# Point defects in crystals that contain titanium, with calculated maximum gap near the Fermi level, maximum shift of a host atom and outward shift of the neighbours

Calculations with r2SCAN in VASP 6.6.1 gave the maximum gap near the Fermi level, maximum shift of a host atom and outward shift of the neighbours of 11 point defects in crystals that contain titanium, which are collected in the table.

| crystal | crystal structure | defect | max. gap near the Fermi level (eV) | max. shift of a host atom (Å) | mean outward shift of neighbours (Å) |
|---|---|---|---|---|---|
| HfTiS4 | Pc | Ti vacancy, cell of 23 atoms | 0.799 | 0.87 | 0.190 |
| TiSiC2 | P3m1 | Si-on-Ti antisite (site 2 of 2), cell of 32 atoms | 1.315 | 0.15 | -0.113 |
| Mg2TiGeO6 | R3 | Ge-on-Mg antisite (site 2 of 2), cell of 40 atoms | 2.278 | 0.13 | 0.090 |
| SrTiO3 | cubic perovskite | Sr vacancy, cell of 39 atoms | 2.399 | 0.08 | 0.079 |
| BaTiO3 | Amm2 | Ba vacancy, cell of 29 atoms | 2.414 | 0.10 | 0.037 |
| Zr2HfTiO8 | I-4 | O vacancy (3-fold site), cell of 23 atoms | 2.533 | 0.22 | -0.026 |
| HfTi3O8 | C222 | Hf-on-Ti antisite (site 2 of 2), cell of 36 atoms | 2.705 | 0.09 | 0.078 |
| TiO2 | P6_3/mmc | O vacancy (site 1 of 2), cell of 35 atoms | 2.727 | 0.23 | -0.170 |
| ZrHf2TiO8 | P-42m | O vacancy (3-fold site), cell of 23 atoms | 2.814 | 0.13 | -0.011 |
| TiSiO4 | F-43m | O vacancy, cell of 23 atoms | 2.842 | 0.29 | -0.224 |
| HfTiSi2O8 | P3 | O vacancy (site 3 of 4), cell of 35 atoms | 3.322 | 0.31 | -0.307 |

As a tendency, the crystals whose maximum gap near the Fermi level is larger show a smaller outward shift of the neighbours. An exception is found in the Hf-on-Ti antisite in HfTi3O8 and the Si-on-Ti antisite in TiSiC2: the maximum gap near the Fermi level of the Hf-on-Ti antisite in HfTi3O8 is larger (2.705 eV against 1.315 eV), but its outward shift of the neighbours of 0.078 Å is larger than the -0.113 Å of the Si-on-Ti antisite in TiSiC2. The O vacancy in ZrHf2TiO8 and the O vacancy in TiSiO4 have nearly the same maximum gap near the Fermi level (2.814 eV and 2.842 eV) but clearly different values of outward shift of the neighbours (-0.011 Å and -0.224 Å).